### Films that contain tantalum: ionisation energy and electron affinity

Calculations with PBE in CP2K gave the ionisation energy and electron affinity of 9 films that contain tantalum. The table shows the results. The crystal structures had been relaxed with PBEsol before these calculations.

| crystal | crystal structure | film | ionisation energy (eV) | electron affinity (eV) |
|---|---|---|---|---|
| TaBO4(110) | I4_1/amd | 6.6 Å | 8.1 | 4.7 |
| YTaO4(010) | P2/c | 16.3 Å | 7.6 | 3.5 |
| BaTaSbO6(11-20) | P312 | 8.1 Å | 7.4 | 5.0 |
| LaTaSi2O8(100) | I-4m2 | 3.4 Å | 6.7 | 5.0 |
| Ta2O5(110) | Cmmm | 7.4 Å | 6.6 | 3.9 |
| Na2TaNbO6(11-20) | R-3 | 11.0 Å | 6.6 | 3.7 |
| Sc2TaNbO8(001) | Immm | 3.4 Å | 6.4 | 4.2 |
| TaBiTe4(100) | Pmn2_1 | 7.7 Å | 4.8 | 4.3 |
| TaNbP2(010) | Pc | 14.1 Å | 4.1 | 4.1 |

Of all crystals here, TaBO4(110) has the highest ionisation energy, with 8.1 eV. At the other end is TaNbP2(010), with 4.1 eV. The electron affinity and the ionisation energy appear unrelated in this table. The mean ionisation energy is 5.7 eV for the 3 crystals that contain niobium. It is 6.9 eV for the remaining ones.